Crystals that contain tantalum and their calculated transverse speed of sound, longitudinal speed of sound, bulk modulus and Young's modulus

The following table holds calculated values. It gives the transverse speed of sound, longitudinal speed of sound, bulk modulus and Young's modulus for 12 crystals that contain tantalum. The calculations used SevenNet-0 in SevenNet 0.13.0.

| crystal | structure | transverse speed of sound (km/s) | longitudinal speed of sound (km/s) | bulk modulus (GPa) | Young's modulus (GPa) |
|---|---|---|---|---|---|
| TaNbN2 | Pc | 3.595 | 6.8 | 324.40 | 382.7 |
| Ta2NbC3 | Immm | 3.308 | 6.3 | 307.43 | 344.9 |
| Ta4NbC5 | R-3m | 3.164 | 6.1 | 308.82 | 339.7 |
| TaMoC2 | P-3m1 | 3.192 | 6.4 | 302.79 | 302.3 |
| TaB2 | P6/mmm | 2.824 | 6.0 | 305.68 | 262.1 |
| TaWCN | P3m1 | 2.471 | 5.4 | 306.26 | 247.5 |
| Ba2ZrTaO6 | Fm-3m | 3.180 | 5.9 | 151.08 | 188.8 |
| TaNbIn2O8 | P2 | 2.842 | 5.8 | 158.44 | 150.6 |
| Ta2Mo3 | I4/mmm | 1.804 | 4.7 | 234.04 | 118.5 |
| Ta3AgW4 | Pm | 1.510 | 4.2 | 243.26 | 110.2 |
| TiTaW2 | P4/mmm | 1.566 | 4.2 | 209.71 | 104.2 |
| K3TaNb2O9 | Cm | 2.277 | 5.5 | 118.77 | 74.7 |

As a rule, a higher longitudinal speed of sound goes with a higher Young's modulus in this table. TaNbIn2O8 and TaWCN form an exception. TaNbIn2O8 has the higher longitudinal speed of sound of the two, with 5.8 km/s against 5.4 km/s. Its Young's modulus, however, is lower, with 150.6 GPa against 247.5 GPa. Another counterexample involves K3TaNb2O9 and Ta2Mo3. Of the two, K3TaNb2O9 has the higher longitudinal speed of sound: 5.5 km/s, while Ta2Mo3 has 4.7 km/s. Still, K3TaNb2O9 has a Young's modulus of 74.7 GPa, which is lower than the 118.5 GPa of Ta2Mo3. 4 crystals in the table contain carbon. Their mean Young's modulus is 308.6 GPa. The mean for the other crystals is 174.0 GPa.